# Debye temperature and shear modulus, crystals of three elements

Table lists 17 crystals of three elements with Debye temperature and shear modulus, calculated with PET-MAD-S 1.6 in UPET 0.3.1.

```
crystal         structure  elastic Debye temperature (K)  shear modulus (GPa)
InAuPd2             P-3m1                            214                 34.3
InIrBi       half-Heusler                            192                 32.8
TaNbN2              P-3m1                            592                183.9
Zr3GeO8              Pmmm                            611                 96.5
Al2CuIr            P4/mmm                            410                 83.4
Sc2B3N5                C2                            893                112.5
Mg3CdO4             Pm-3m                            661                 94.5
In4TeS3              P2_1                            199                 17.3
Ga3BP4              P-43m                            512                 66.0
MgZrN2               P3m1                            560                 72.2
ZrSiN2             P4/mmm                            633                 99.1
TiSnO3             P2_1/m                            302                 24.4
B3SbP2               Imm2                            735                126.4
AlAuN2                R3m                            338                 45.7
Y5Al2N7              R-3m                            593                 97.0
KMgF3    cubic perovskite                            581                 53.4
BaLiBi              P-6m2                            186                 19.4
```

Crystals with a higher Debye temperature mostly have a higher shear modulus as well. Exception: Mg3CdO4 has the higher Debye temperature (661 K vs 592 K for TaNbN2), but its shear modulus is lower (94.5 GPa vs 183.9 GPa).